For 19 crystals that contain indium, we report the mean nearest-neighbour distance and density as obtained from calculations with MACE-MPA-0+D3(BJ), run in MACE 0.3.16. The mean atomic mass is included for reference and comes from the formula, not from the calculations.

```json
[
  {"crystal": "Al2Ga2InP5", "structure": "Pm", "mean nearest-neighbour distance (Å)": 2.37, "mean atomic mass (u)": 46.31, "density (g/cm³)": 3.6},
  {"crystal": "ScGaIn2P4", "structure": "P3m1", "mean nearest-neighbour distance (Å)": 2.48, "mean atomic mass (u)": 58.53, "density (g/cm³)": 4.0},
  {"crystal": "AlInAs2", "structure": "P3m1", "mean nearest-neighbour distance (Å)": 2.50, "mean atomic mass (u)": 72.91, "density (g/cm³)": 4.7},
  {"crystal": "Sc2GaInSe6", "structure": "P-6m2", "mean nearest-neighbour distance (Å)": 2.62, "mean atomic mass (u)": 74.83, "density (g/cm³)": 4.9},
  {"crystal": "In4Se3S", "structure": "P3m1", "mean nearest-neighbour distance (Å)": 2.63, "mean atomic mass (u)": 91.03, "density (g/cm³)": 5.1},
  {"crystal": "Al2In3Sb5", "structure": "I-4m2", "mean nearest-neighbour distance (Å)": 2.74, "mean atomic mass (u)": 100.72, "density (g/cm³)": 5.2},
  {"crystal": "GaIn3As3P", "structure": "Amm2", "mean nearest-neighbour distance (Å)": 2.55, "mean atomic mass (u)": 83.74, "density (g/cm³)": 5.2},
  {"crystal": "InSe", "structure": "R3m", "mean nearest-neighbour distance (Å)": 2.66, "mean atomic mass (u)": 96.90, "density (g/cm³)": 5.3},
  {"crystal": "Ga2InAs3", "structure": "C222", "mean nearest-neighbour distance (Å)": 2.50, "mean atomic mass (u)": 79.84, "density (g/cm³)": 5.3},
  {"crystal": "ScInCdO4", "structure": "R3m", "mean nearest-neighbour distance (Å)": 2.12, "mean atomic mass (u)": 48.03, "density (g/cm³)": 5.7},
  {"crystal": "Al5In3O12", "structure": "P1", "mean nearest-neighbour distance (Å)": 1.92, "mean atomic mass (u)": 33.57, "density (g/cm³)": 5.8},
  {"crystal": "LiIn2AuSe4", "structure": "I-4", "mean nearest-neighbour distance (Å)": 2.53, "mean atomic mass (u)": 93.68, "density (g/cm³)": 5.9},
  {"crystal": "InCu7O4", "structure": "P2/m", "mean nearest-neighbour distance (Å)": 1.88, "mean atomic mass (u)": 51.97, "density (g/cm³)": 6.4},
  {"crystal": "InTe", "structure": "C2/m", "mean nearest-neighbour distance (Å)": 2.86, "mean atomic mass (u)": 121.21, "density (g/cm³)": 6.5},
  {"crystal": "GaInCdO4", "structure": "R3m", "mean nearest-neighbour distance (Å)": 2.06, "mean atomic mass (u)": 51.56, "density (g/cm³)": 6.6},
  {"crystal": "LaIn2BiO6", "structure": "P-3m1", "mean nearest-neighbour distance (Å)": 2.18, "mean atomic mass (u)": 67.35, "density (g/cm³)": 7.2},
  {"crystal": "In2O3", "structure": "Pbcn", "mean nearest-neighbour distance (Å)": 2.16, "mean atomic mass (u)": 55.53, "density (g/cm³)": 7.3},
  {"crystal": "AlIn4N5", "structure": "C2/m", "mean nearest-neighbour distance (Å)": 2.20, "mean atomic mass (u)": 55.63, "density (g/cm³)": 7.8},
  {"crystal": "LuInO3", "structure": "R32", "mean nearest-neighbour distance (Å)": 2.16, "mean atomic mass (u)": 67.56, "density (g/cm³)": 8.5}
]
```

As a rule, though not without exceptions, the crystals whose mean nearest-neighbour distance is larger are also those whose mean atomic mass is higher. One departure from this trend is Al2Ga2InP5: its mean nearest-neighbour distance of 2.37 Å is larger than that of In2O3 (2.16 Å), yet its mean atomic mass, 46.31 u, is lower than the 55.53 u of In2O3. The mean nearest-neighbour distance ranges from 1.88 Å for InCu7O4 up to 2.86 Å for InTe.